A table of bulk modulus and band gap for crystals that contain calcium

The following table gives calculated values for the bulk modulus and band gap of 8 crystals that contain calcium. The calculations were carried out in CP2K with PBE+D3.

```
crystal              bulk modulus (GPa)  band gap (eV)
CaLi4Se2I2 (P4/mmm)               26.32          2.461
Ca4BiAs (I4mm)                    35.23          0.000
CsRbCaZnBr6 (F-43m)               28.73          2.491
CaO (rock salt)                  110.20          3.634
Ca4SbAs (I4mm)                    37.19          0.000
CaBi3 (Cu3Au type)                45.39          0.000
Ca3PbO (Pm-3m)                    53.77          0.000
Cs2CaZnBr6 (Fm-3m)                27.78          2.414
```

The band gap does not follow the bulk modulus in any clear way here. As a rule, the band gaps obtained with PBE+D3 fall below the measured ones.